This table holds 12 selenium interstitials. For each one it gives the maximum shift of a host atom and gap between filled and empty levels, as calculated with PBEsol in GPAW 26.7.0.

```
crystal      crystal structure                                                                      defect  max. shift of a host atom (Å)  gap between filled and empty levels (eV)
Se                      P3_221                                           Se interstitial, cell of 28 atoms                           1.06                                     0.000
Rb2Li2SeS               P2_1/m                                           Se interstitial, cell of 25 atoms                           1.20                                     2.560
GaCuSe2                  I-42d                                           Se interstitial, cell of 33 atoms                           1.19                                     0.196
Cd2TeSe                  P-4m2    Se interstitial, +2% biaxial strain in the (001) plane, cell of 33 atoms                           1.24                                     0.570
Al2Se3                      R3                                           Se interstitial, cell of 31 atoms                           1.80                                     0.598
Ge4Te2SeS                   Pm  Se interstitial, −1.5% biaxial strain in the (010) plane, cell of 33 atoms                           2.16                                     0.043
ZnIn2Se4                   I-4                                           Se interstitial, cell of 36 atoms                           0.89                                     0.638
Zn2SeS                      Cm                                           Se interstitial, cell of 25 atoms                           1.02                                     1.015
BeSe               zinc blende                                           Se interstitial, cell of 55 atoms                           1.15                                     1.741
CaSe                 rock salt                                           Se interstitial, cell of 33 atoms                           0.69                                     1.728
GaCuSeS             I2_12_12_1                                           Se interstitial, cell of 33 atoms                           0.96                                     0.518
Ge3Sn3TeSe5               P3m1                                           Se interstitial, cell of 37 atoms                           0.75                                     0.000
```

For these crystals, the gap between filled and empty levels and the maximum shift of a host atom do not seem to be related. Of all crystals here, the Se interstitial in Ge4Te2SeS has the largest maximum shift of a host atom. Its value is 2.16 Å. The smallest maximum shift of a host atom belongs to the Se interstitial in CaSe, with 0.69 Å.